# Substitution energy and density of states near the Fermi level of phosphorus-doped crystals that contain carbon: calculated values

The table below gives the substitution energy and density of states near the Fermi level of 13 phosphorus-doped crystals that contain carbon, calculated with r2SCAN in GPAW 26.7.0.

| crystal | crystal structure | defect | substitution energy (eV) | DOS within 0.4 eV of the Fermi level (states/eV per atom) |
|---|---|---|---|---|
| Si4GeC3 | Amm2 | P-doped, cell of 32 atoms | −1.731 | 0.084 |
| Si3C | P-4m2 | P-doped, cell of 32 atoms | −1.094 | 0.087 |
| Si2GeC | P3m1 | P-doped, cell of 36 atoms | −0.748 | 0.188 |
| Si5C | P-6m2 | P-doped, cell of 36 atoms | −0.301 | 0.152 |
| NbSiC2 | P3m1 | P-doped, cell of 36 atoms | 0.033 | 0.166 |
| TaSi4C5 | P3m1 | P-doped, cell of 40 atoms | 0.068 | 0.156 |
| Si5Ge2C3 | Cm | P-doped, cell of 30 atoms | 0.323 | 0.120 |
| HfNbC2 | P-6m2 | P-doped, cell of 36 atoms | 0.374 | 0.336 |
| Mo6C5 | C2/m | P-doped, cell of 33 atoms | 0.728 | 0.568 |
| VC | rock salt | P-doped, cell of 32 atoms | 1.376 | 0.496 |
| TaNbC2 | R-3m | P-doped, cell of 28 atoms | 1.585 | 0.331 |
| TiTaC2 | R-3m | P-doped, cell of 28 atoms | 1.617 | 0.300 |
| Ta2C | CdI2 type | P-doped, cell of 27 atoms | 2.023 | 0.287 |

There is a general tendency for the substitution energy to be higher where the density of states near the Fermi level is higher. This does not hold for P-doped Si2GeC and P-doped Si5Ge2C3. The density of states near the Fermi level of P-doped Si2GeC is higher, at 0.188 states/eV per atom against 0.120 states/eV per atom, but its substitution energy is lower, at −0.748 eV against 0.323 eV. A further exception concerns P-doped Mo6C5 and P-doped Ta2C: P-doped Mo6C5 has the higher density of states near the Fermi level of the two (0.568 states/eV per atom against 0.287 states/eV per atom), yet its substitution energy is lower than that of P-doped Ta2C (0.728 eV against 2.023 eV). Of the crystals in the table, 7 contain silicon. Their mean substitution energy is −0.493 eV, while that of the others is 1.284 eV. I have treated the defects as neutral, and the energies are stated relative to the pure elements, with which atoms are exchanged.